**Crystals of two elements: band gaps**

The table lists the band gaps of 12 crystals of two elements, calculated with HSE06@PBE in GPAW 26.7.0. The crystal structures had been relaxed beforehand with PBE+D3(BJ). The mean atomic mass column follows from the formulas and is not an outcome of the calculations.

```
crystal  structure  band gap (eV)  mean atomic mass (u)
Sb2Se3        Pnnm           0.68                 96.09
ZrBr4         P2/c           4.13                 82.17
SeS2            C2           2.13                 47.70
InTe         P-6m2           0.72                121.21
ZrCl4         P2/c           5.18                 46.60
InTe          C2/m           0.48                121.21
GaS       P6_3/mmc           2.27                 50.89
MgCl2         Cmcm           4.97                 31.74
TeSe11          C2           0.86                 83.02
PF5           I4/m           8.56                 20.99
CdF2         P-3m1           4.50                 50.14
CaSe2       I4/mmm           0.90                 66.01
```

The table shows mean atomic mass and band gap moving in opposite directions: where the mean atomic mass is higher, the band gap is mostly smaller. ZrBr4 and SeS2 run against this tendency. The mean atomic mass of ZrBr4 is higher (82.17 u against 47.70 u), yet its band gap is larger (4.13 eV against 2.13 eV).